### Crystals that contain chlorine: mean nearest-neighbour distance, density and band gap

We calculated the mean nearest-neighbour distance, density and band gap of 11 crystals that contain chlorine. The method was PBEsol, and the program was GPAW.

| crystal | structure | mean nearest-neighbour distance (Å) | density (g/cm³) | band gap (eV) |
|---|---|---|---|---|
| CuCl | P4/nmm | 2.37 | 4.3 | 1.0 |
| ScCl3 | ReO3 type | 2.46 | 2.1 | 2.6 |
| TlPbI2Cl | P4/mmm | 3.17 | 5.5 | 1.0 |
| ScNbN2Cl2 | P-6m2 | 2.12 | 3.9 | 0.0 |
| YBi2ClO4 | P4/mmm | 2.38 | 7.7 | 1.3 |
| KClF2 | R-3m | 2.08 | 2.7 | 3.3 |
| Cs2SiCl5F | I4mm | 2.40 | 3.2 | 3.7 |
| CsNaPb2Cl6 | P4/mmm | 3.01 | 3.7 | 1.8 |
| Cs2LiScCl6 | R-3m | 2.70 | 3.3 | 3.8 |
| CsScBr2Cl | P4/mmm | 2.82 | 4.3 | 0.0 |
| Co2NCl | P-4m2 | 1.92 | 5.7 | 0.0 |

There is an inverse tendency between band gap and density. Crystals with a larger band gap mostly show a lower density. Compare YBi2ClO4 with ScNbN2Cl2. The band gap is 1.3 eV for YBi2ClO4 and 0.0 eV for ScNbN2Cl2. The density, however, is 7.7 g/cm³ for YBi2ClO4 and 3.9 g/cm³ for ScNbN2Cl2, so that of YBi2ClO4 is higher.

Measured band gaps are usually larger than those obtained with PBEsol.